**Density of states near the Fermi level, mean nearest-neighbour distance, density and Fermi velocity of crystals of space group P4/mmm**

For 12 crystals of space group P4/mmm, we calculated the density of states near the Fermi level, mean nearest-neighbour distance, density and Fermi velocity. The calculations used r2SCAN and were carried out in VASP 6.6.1.

```
crystal  DOS within 0.2 eV of the Fermi level (states/eV per atom)  mean nearest-neighbour distance (Å)  density (g/cm³)  mean Fermi velocity (×10⁵ m/s)
CdCu                                                           0.2                               2.7398            9.246                           14.37
Zr2AsN                                                         0.4                               2.5443            6.822                            7.58
GaCuSe2                                                        0.4                               2.6083            6.618                            7.37
TaW                                                            0.7                               2.6957           17.688                            7.23
TaGa                                                           0.4                               2.8244           12.743                            6.77
LiMgH2                                                         0.2                               2.0305            1.163                            6.69
MoSiN2                                                         0.6                               2.1357            6.375                            5.95
HfNiSi2                                                        0.4                               2.6874            8.700                            5.37
TiPdSi2                                                        0.4                               2.6656            6.220                            4.62
TiTaSi2                                                        0.5                               2.5518            7.083                            4.58
NiMo                                                           1.0                               2.6224            9.929                            4.04
FeNi3                                                          1.0                               2.4696            8.868                            3.17
```

The mean nearest-neighbour distance and the density mostly move together. A larger mean nearest-neighbour distance usually comes with a higher density. The tendency does not hold for TiPdSi2 and FeNi3. Of the two, TiPdSi2 has the larger mean nearest-neighbour distance, at 2.6656 Å compared with 2.4696 Å. But its density of 6.220 g/cm³ is lower than the 8.868 g/cm³ of FeNi3. At the top of the mean nearest-neighbour distance scale sits TaGa, with 2.8244 Å. At the bottom sits LiMgH2, with 2.0305 Å.